Point defects in crystals that contain silicon: outward shift of the neighbours and maximum shift of a host atom

In this section I turn to 14 point defects in crystals that contain silicon. Their outward shift of the neighbours and maximum shift of a host atom, as listed below, come from calculations with GFN1-xTB that I carried out in tblite.

| crystal | crystal structure | defect | mean outward shift of neighbours (Å) | max. shift of a host atom (Å) |
|---|---|---|---|---|
| Si3GeSn2 | P3m1 | Si vacancy (next to 3 Ge and 1 Si), cell of 23 atoms | −0.482 | 1.54 |
| Si7Sn | P-43m | Si vacancy (next to 3 Si and 1 Sn), cell of 31 atoms | −0.407 | 1.30 |
| Si10SnC | Cm | Si vacancy (site 7 of 10), cell of 23 atoms | −0.408 | 1.07 |
| Si4Ge4SnC | Cm | Ge vacancy (site 1 of 4), cell of 29 atoms | −0.551 | 0.89 |
| Si2GeSn | Pmm2 | Sn vacancy, +1.5% biaxial strain in the (001) plane, cell of 31 atoms | −0.434 | 0.65 |
| SiGe7Sn4 | P3m1 | Sn vacancy (site 2 of 4), cell of 35 atoms | −0.468 | 0.51 |
| Si2GeC | P3m1 | Si-on-C antisite, +2% biaxial strain in the (0001) plane, cell of 36 atoms | 0.280 | 0.37 |
| TiSi5C6 | P3m1 | Si vacancy (site 2 of 5), cell of 47 atoms | 0.329 | 0.35 |
| Si3Ge2Sn | P3m1 | Si-on-Sn antisite, cell of 24 atoms | −0.173 | 0.22 |
| Si2Ge5Sn | P3m1 | Ge vacancy (site 4 of 5), cell of 31 atoms | −0.131 | 0.20 |
| SiGe4Sn3 | P-43m | Si-on-Sn antisite, cell of 32 atoms | −0.184 | 0.19 |
| SiGe2Sn | P-4m2 | Sn-on-Ge antisite, cell of 32 atoms | 0.158 | 0.17 |
| Si2Ge3Sn | I-4m2 | Sn-on-Ge antisite (next to 2 Si and 2 Sn), +1% biaxial strain in the (001) plane, cell of 54 atoms | 0.149 | 0.16 |
| SiGe4 | R-3m | Si-on-Ge antisite (site 4 of 4), cell of 30 atoms | −0.038 | 0.04 |

On the whole, crystals with a larger outward shift of the neighbours have a smaller maximum shift of a host atom, although there are exceptions. I note an exception in the Si-on-C antisite in Si2GeC and the Si-on-Sn antisite in SiGe4Sn3. Although the Si-on-C antisite in Si2GeC has a larger outward shift of the neighbours (0.280 Å) than the Si-on-Sn antisite in SiGe4Sn3 (−0.184 Å), its maximum shift of a host atom of 0.37 Å is larger than the 0.19 Å found for the Si-on-Sn antisite in SiGe4Sn3. If I take only the 11 crystals that contain tin, the mean outward shift of the neighbours comes to −0.266 Å. The remaining crystals give a mean of 0.190 Å. The outward shift of the neighbours ranges from −0.551 Å for the Ge vacancy in Si4Ge4SnC to 0.329 Å for the Si vacancy in TiSi5C6.